For 6 crystals of space group Cm that contain tin, the table gives the densities of states near the Fermi level as calculated with LAK in VASP. The geometries come from an earlier relaxation with PBEsol. The mean atomic mass is not a calculated result. It follows from the formula.

| crystal | mean atomic mass (u) | DOS within 0.2 eV of the Fermi level (states/eV per atom) |
|---|---|---|
| Au3Sn2Sb2 | 153 | 0.37 |
| Pd3Sn2Sb2 | 114 | 0.33 |
| Cu3Sn2Sb2 | 96 | 0.34 |
| Ni3Sn2Sb2 | 94 | 0.38 |
| Ni3Ag2Sn2 | 90 | 0.57 |
| Si3Ge2SnC2 | 47 | 0.22 |

The density of states near the Fermi level ranges from 0.22 states/eV per atom for Si3Ge2SnC2 to 0.57 states/eV per atom for Ni3Ag2Sn2. The mean atomic mass does not follow the density of states near the Fermi level in any evident way in this table.